Results for crystals of three elements: Poisson's ratio, shear modulus and bulk modulus

The following table holds Poisson's ratio, shear modulus and bulk modulus of 14 crystals of three elements, as computed with EAM in LAMMPS. Mean atomic mass needs no calculation. The formula fixes it.

| crystal | structure | Poisson's ratio | shear modulus (GPa) | mean atomic mass (u) | bulk modulus (GPa) |
|---|---|---|---|---|---|
| AlCu3Ag | R3m | 0.3826 | 27.22 | 65.10 | 106.8 |
| Co2Cu2Ag | R-3m | 0.3708 | 36.46 | 70.57 | 128.9 |
| Fe14CoPd | Pm-3m | 0.3087 | 77.02 | 59.20 | 175.6 |
| AgAu2Pt3 | C2 | 0.4056 | 43.89 | 181.17 | 217.8 |
| Fe2NiPt | R-3m | 0.3767 | 42.67 | 91.37 | 158.8 |
| AgAu3Pd4 | C2/m | 0.3965 | 37.42 | 140.56 | 168.3 |
| Zr2FeCu3 | R-3m | 0.3056 | 65.81 | 71.49 | 147.4 |
| Fe3Co2Ni7 | Pmm2 | 0.3190 | 65.65 | 58.02 | 159.5 |
| Co2CuAg | P2/m | 0.3624 | 42.73 | 72.32 | 141.0 |
| CuPt2W | P4/mmm | 0.3825 | 47.88 | 159.39 | 187.7 |
| Fe2CoNi2 | I4/mmm | 0.3339 | 55.92 | 57.60 | 149.7 |
| FeCo2Pd | P2/m | 0.3547 | 53.35 | 70.03 | 165.8 |
| CoNi3Pd4 | R3m | 0.3527 | 53.74 | 82.59 | 164.5 |
| Fe2NiPd | P4/mmm | 0.3564 | 46.81 | 69.20 | 147.4 |

The table shows the Poisson's ratio mostly running against the shear modulus: higher shear modulus, lower Poisson's ratio. AgAu2Pt3 and Co2Cu2Ag do not fit the tendency. With the higher shear modulus (43.89 GPa against 36.46 GPa), AgAu2Pt3 still has the higher Poisson's ratio (0.4056 against 0.3708). Likewise, the comparison of CuPt2W with Co2CuAg runs against the tendency. CuPt2W has the higher shear modulus, 47.88 GPa compared with 42.73 GPa, but its Poisson's ratio of 0.3825 is higher than the 0.3624 we compute for Co2CuAg.